# Crystals of three elements: calculated densities of states near the Fermi level

The densities of states near the Fermi level shown in the table for 16 crystals of three elements are not measured but computed, using r2SCAN as implemented in GPAW. Before these calculations, the crystal structures had been relaxed with a different method, namely PBEsol. The mean atomic mass given in the table is not a result of the calculations but follows directly from the chemical formula.

| crystal | structure | mean atomic mass (u) | DOS within 0.2 eV of the Fermi level (states/eV per atom) |
|---|---|---|---|
| CoWGe | P-62m | 105.13 | 0.514 |
| AlIn2As3 | P-3m1 | 80.23 | 0.457 |
| CuAuO2 | R-3m | 73.13 | 0.456 |
| ZrTiN2 | P4/mmm | 41.78 | 0.407 |
| Nb3WC2 | Cm | 81.10 | 0.383 |
| TiTaSi2 | P-6m2 | 71.25 | 0.374 |
| InCo2Ge | Heusler | 76.33 | 0.369 |
| ZrCdAg2 | Heusler | 104.84 | 0.355 |
| Al3InCu2 | Fmm2 | 53.81 | 0.327 |
| ScTaGe4 | F222 | 86.07 | 0.318 |
| Li2CuBi | Heusler | 71.60 | 0.311 |
| Hf2SiC3 | Cm | 70.18 | 0.304 |
| LuTlCu2 | Heusler | 126.61 | 0.278 |
| Li3In2Bi2 | C2/m | 95.49 | 0.271 |
| HfGeTe | P4/nmm | 126.24 | 0.176 |
| WMoSi4 | Cmmm | 65.36 | 0.069 |

The two ends of the table in density of states near the Fermi level are CoWGe, with 0.514 states/eV per atom, and WMoSi4, with 0.069 states/eV per atom, the former having the highest density of states near the Fermi level and the latter the lowest density of states near the Fermi level. Knowing the density of states near the Fermi level of a crystal in this table tells us little about its mean atomic mass, since the two are not related in any evident way.